The following table gives the density of states near the Fermi level and maximum atomic spin moment for 11 point defects in crystals that contain silicon. The values are results of r2SCAN calculations run in VASP 6.6.1. The underlying structures are those obtained from an earlier relaxation with PBEsol.

| crystal | crystal structure | defect | DOS within 0.4 eV of the Fermi level (states/eV per atom) | max. spin moment of an atom (μB) |
|---|---|---|---|---|
| ZrCoNiSi2 | I-4m2 | Ta-doped, cell of 25 atoms | 0.44 | 0.8 |
| UOs2Si2 | I4/mmm | Si vacancy, cell of 29 atoms | 0.70 | 2.2 |
| WSiC2 | P3m1 | 25% Fe | 0.29 | 2.5 |
| Mn5Si3 | P6_3/mcm | Cu-doped, cell of 32 atoms | 0.55 | 3.0 |
| Fe5SiB2 | I4/mcm | Ge-doped, cell of 32 atoms | 0.55 | 2.5 |
| CoSi | CsCl type | 12.5% In | 0.55 | 0.5 |
| NiMoSi | half-Heusler | 25% Ga | 0.64 | 1.4 |
| EuAl2Si2 | P-3m1 | 16.7% Bi | 1.14 | 6.5 |
| ThPt2Si2 | Immm | 25% Fe, −1.2% biaxial strain in the (100) plane | 0.50 | 2.0 |
| HfTi2NiSi4 | Pm | 25% Mn | 0.51 | 3.0 |
| ZnRu2Si | P4/mmm | 25% Fe | 0.54 | 2.3 |

The density of states near the Fermi level and the maximum atomic spin moment do not appear to be related in any systematic way for these crystals. Among the entries, EuAl2Si2 with 16.7% Bi has the largest maximum atomic spin moment, at 6.5 μB, and CoSi with 12.5% In has the smallest maximum atomic spin moment, at 0.5 μB.